Results for crystals that contain yttrium: Young's modulus, mean nearest-neighbour distance and elastic constant C12

Calculated values of Young's modulus, mean nearest-neighbour distance and elastic constant C12 for 10 crystals that contain yttrium are given below. All runs used PET-OMat-S in UPET.

| crystal | structure | Young's modulus (GPa) | mean nearest-neighbour distance (Å) | C12 (GPa) |
|---|---|---|---|---|
| LuYFe4 | F-43m | 109.24 | 2.6802 | 42 |
| CsYCr2O6 | P4/mmm | 149.03 | 2.0936 | 143 |
| YAl3Ag2 | P6/mmm | 100.55 | 2.7337 | 66 |
| Y2AlInN4 | P3m1 | 92.39 | 2.1054 | 96 |
| Y2ZnPdSn4 | P4/mmm | 62.15 | 3.1487 | 59 |
| NaYInAg | P4mm | 29.02 | 3.1692 | 25 |
| YV3Mn3Ge6 | P6mm | 236.51 | 2.5704 | 61 |
| TbYGa4 | P6/mmm | 120.76 | 2.6872 | 46 |
| LiY3Cd2Pd2 | R-3m | 25.21 | 2.8890 | 57 |
| YSi2 | P6/mmm | 33.80 | 2.6087 | 92 |

- CsYCr2O6 came out with the highest elastic constant C12 (143 GPa), while NaYInAg had the lowest elastic constant C12 (25 GPa).
- Crystals with a larger mean nearest-neighbour distance mostly had a lower elastic constant C12.
- Against this tendency, the elastic constant C12 of Y2ZnPdSn4 (59 GPa) was higher than that of LuYFe4 (42 GPa), even though Y2ZnPdSn4 had the larger mean nearest-neighbour distance (3.1487 Å against 2.6802 Å).